## The volume per atom and density of crystals of space group C2/m that contain beryllium

The following table contains the volume per atom and density of 14 crystals of space group C2/m that contain beryllium. These values were obtained by calculation with PBE, run in VASP 6.6.1. The mean atomic mass given in the table was not a result of the calculations but followed from the chemical formula.

| crystal | volume per atom (Å³) | density (g/cm³) | mean atomic mass (u) |
|---|---|---|---|
| BeTlCl2 | 27.8 | 4.25 | 71.07 |
| Be3Te2S | 20.8 | 4.19 | 52.38 |
| BeTeS4 | 20.1 | 3.64 | 44.14 |
| Be2WN3 | 8.7 | 7.72 | 40.65 |
| PrBe3Si | 16.4 | 3.96 | 39.21 |
| Be2CdS2 | 19.4 | 3.33 | 38.91 |
| Be3CdS2 | 15.9 | 3.55 | 33.93 |
| Be2CdO3 | 9.2 | 5.40 | 29.74 |
| Be4Ga2C | 14.3 | 3.11 | 26.79 |
| Be3Al2 | 15.6 | 1.72 | 16.20 |
| Be3B2 | 7.7 | 2.09 | 9.73 |
| Be | 7.9 | 1.89 | 9.01 |
| LiBe4 | 8.8 | 1.63 | 8.60 |
| BeH2 | 7.9 | 0.78 | 3.68 |

The largest volume per atom in the table was that of BeTlCl2 (27.8 Å³), and the smallest was that of Be3B2 (7.7 Å³). The mean atomic mass and the volume per atom generally rose together: a higher mean atomic mass mostly went with a larger volume per atom. This tendency did not hold for Be2WN3 and Be3Al2. Although Be2WN3 had the higher mean atomic mass (40.65 u against 16.20 u), its volume per atom of 8.7 Å³ was smaller than the 15.6 Å³ of Be3Al2. Averaged over the 4 crystals that contain sulfur, the volume per atom was 19.1 Å³, and over the remaining ones 12.4 Å³.